Computed shear modulus, density of states near the Fermi level, elastic constant C12 and band gap for crystals of three elements

Using r2SCAN+rVV10 as implemented in the unnamed code, we computed the shear modulus, density of states near the Fermi level, elastic constant C12 and band gap of 9 crystals of three elements. The table below summarizes these values.

```
crystal                    shear modulus (GPa)  DOS within 0.2 eV of the Fermi level (states/eV per atom)  C12 (GPa)  band gap (eV)
Yb3SnO (Pm-3m)                              56                                                        0.6       36.4           0.00
AlRu2Mo (Heusler)                          101                                                        0.9      218.3           0.00
AlInO3 (cubic perovskite)                  106                                                        0.2      147.9           0.00
AlOs2Mo (Heusler)                          132                                                        0.6      234.9           0.00
NbSnS4 (P-3m1)                              27                                                        0.4       39.0           0.00
ReTeS (R3m)                                 20                                                        0.8       22.5           0.00
Ni2SeS (P-6m2)                              14                                                        0.6      139.6           0.00
CdPbS2 (P4/mmm)                             33                                                        0.1       65.2           0.00
Al3NiPt (P3m1)                              89                                                        0.2      101.4           0.00
```

Among these crystals, AlOs2Mo has the highest elastic constant C12 at 234.9 GPa, while ReTeS has the lowest at 22.5 GPa. There is a broad tendency for the shear modulus to be higher in crystals whose elastic constant C12 is higher. Compare Ni2SeS with Yb3SnO. The elastic constant C12 is higher for Ni2SeS (139.6 GPa against 36.4 GPa), but the shear modulus of Ni2SeS is lower (14 GPa against 56 GPa).